For 10 crystals of space group Fmm2, the table lists mean nearest-neighbour distance, product of resistivity and mean free path and Drude plasma energy. These are calculated values, obtained with PBEsol in the unnamed code. Unlike the other values, the mean atomic mass does not depend on the calculations, only on the formula.

```json
[
  {"crystal": "ZrTa2MoSi2", "mean nearest-neighbour distance (Å)": 2.5997, "mean atomic mass (u)": 100.9, "resistivity × mean free path (×10⁻¹⁶ Ω m²)": 20.824, "Drude plasma energy (eV)": 2.827},
  {"crystal": "Zr3MoSi2", "mean nearest-neighbour distance (Å)": 2.6722, "mean atomic mass (u)": 71.0, "resistivity × mean free path (×10⁻¹⁶ Ω m²)": 15.537, "Drude plasma energy (eV)": 3.454},
  {"crystal": "Ta3WSi2", "mean nearest-neighbour distance (Å)": 2.5683, "mean atomic mass (u)": 130.5, "resistivity × mean free path (×10⁻¹⁶ Ω m²)": 12.471, "Drude plasma energy (eV)": 3.977},
  {"crystal": "Ta3MoSi2", "mean nearest-neighbour distance (Å)": 2.5695, "mean atomic mass (u)": 115.8, "resistivity × mean free path (×10⁻¹⁶ Ω m²)": 11.799, "Drude plasma energy (eV)": 3.876},
  {"crystal": "V3MoSi2", "mean nearest-neighbour distance (Å)": 2.4576, "mean atomic mass (u)": 50.8, "resistivity × mean free path (×10⁻¹⁶ Ω m²)": 9.961, "Drude plasma energy (eV)": 3.612},
  {"crystal": "Ru", "mean nearest-neighbour distance (Å)": 2.5773, "mean atomic mass (u)": 101.1, "resistivity × mean free path (×10⁻¹⁶ Ω m²)": 5.541, "Drude plasma energy (eV)": 7.777},
  {"crystal": "ZrTa2NbSi2", "mean nearest-neighbour distance (Å)": 2.6235, "mean atomic mass (u)": 100.4, "resistivity × mean free path (×10⁻¹⁶ Ω m²)": 13.175, "Drude plasma energy (eV)": 3.979},
  {"crystal": "V3WSi2", "mean nearest-neighbour distance (Å)": 2.4543, "mean atomic mass (u)": 65.5, "resistivity × mean free path (×10⁻¹⁶ Ω m²)": 10.002, "Drude plasma energy (eV)": 3.583},
  {"crystal": "Ti3MoSi2", "mean nearest-neighbour distance (Å)": 2.5404, "mean atomic mass (u)": 49.3, "resistivity × mean free path (×10⁻¹⁶ Ω m²)": 13.133, "Drude plasma energy (eV)": 3.426},
  {"crystal": "ZrHfTa2Si2", "mean nearest-neighbour distance (Å)": 2.6505, "mean atomic mass (u)": 114.6, "resistivity × mean free path (×10⁻¹⁶ Ω m²)": 14.255, "Drude plasma energy (eV)": 3.996}
]
```

Broadly, the larger the product of resistivity and mean free path, the larger the mean nearest-neighbour distance, though the rule is not strict. Ti3MoSi2 goes against this: its product of resistivity and mean free path is larger than that of Ru (13.133 ×10⁻¹⁶ Ω m² against 5.541 ×10⁻¹⁶ Ω m²), yet its mean nearest-neighbour distance is smaller (2.5404 Å against 2.5773 Å).